## Formation energy and density of crystals of space group Pmm2 that contain nitrogen

We calculated the formation energy and density of 12 crystals of space group Pmm2 that contain nitrogen with r2SCAN, using VASP, and collected the results in the table below.

| crystal | formation energy (eV/atom) | density (g/cm³) |
|---|---|---|
| Ti2WMoCN | −0.65 | 8.85 |
| Nb7MoN8 | −1.23 | 8.42 |
| Sc3Al2InN6 | −1.47 | 5.03 |
| ZrNbW2N4 | −0.92 | 11.81 |
| YScIn2N4 | −1.01 | 6.76 |
| TiWN2 | −1.20 | 10.91 |
| Al3InP3N | −0.64 | 3.42 |
| Ti3Mo5N8 | −1.04 | 7.73 |
| HfNb2VN4 | −1.42 | 9.44 |
| TaNb3CN3 | −1.04 | 9.81 |
| ScAlN2 | −1.73 | 4.17 |
| TaNb2AlCN3 | −0.95 | 8.96 |

Sorting by density leaves the formation energy scattered without a visible pattern. The 3 crystals that contain indium have a mean density of 5.07 g/cm³, the rest one of 8.90 g/cm³. Whether every one of these crystals can actually be made is beyond what these calculations show. Some exist only on paper.